# Table of distance to the site's neighbours and change in volume per atom for point defects in crystals that contain indium

We computed the distance to the site's neighbours and change in volume per atom of 19 point defects in crystals that contain indium with PBEsol in SIESTA. The values are listed below.

| crystal | crystal structure | defect | mean distance to neighbours (Å) | change in volume (%) |
|---|---|---|---|---|
| AlInSbP | P3m1 | 25% Mg | 2.6634 | -2.768 |
| GaIn2Sb3 | Pm | Ge-doped, cell of 24 atoms | 2.5983 | -1.817 |
| InAs | zinc blende | 6.25% Mn | 2.4458 | -1.641 |
| Y3InC | Pm-3m | 25% N | 2.4216 | -1.610 |
| In5SbAs4 | R3m | 6.67% Mg | 2.6208 | -0.523 |
| In2Ag | I4/mcm | 6.25% Cd | 3.3268 | -0.486 |
| In2Cu2Se3S | C2 | 8.33% As | 2.4800 | -0.236 |
| In2AuSn2 | Aea2 | 16.7% Zn | 2.8523 | -0.138 |
| LiInTl2F6 | Fm-3m | Ge-doped, cell of 40 atoms | 1.8526 | -0.100 |
| In2Pt | antifluorite | Mn-doped, cell of 24 atoms | 2.7482 | -0.041 |
| InAu3 | Pmmn | 12.5% Sn | 2.9710 | 0.377 |
| YIn3N4 | Pm-3m | 6.25% C | 2.3716 | 0.567 |
| MgIn2S4 | I4_1/amd | Sn-doped, cell of 28 atoms | 2.6971 | 0.656 |
| GaIn5N6 | P3m1 | 5.56% O | 2.2291 | 0.715 |
| ScInN2 | R-3m | 25% Zr, +1.2% biaxial strain in the (0001) plane | 2.2636 | 1.470 |
| GaInSbAs | Pmm2 | 25% Ge | 2.6440 | 1.535 |
| LiInO | Cmmm | Pb-doped, −0.8% biaxial strain in the (110) plane, cell of 24 atoms | 2.2898 | 1.706 |
| Ga4InAs3P2 | R3m | 16.7% Bi | 2.7080 | 3.681 |
| Ga2InBi3 | P3m1 | 25% Sn | 2.9580 | 5.002 |

Knowing the distance to the site's neighbours of a crystal in this set tells one little about its change in volume per atom.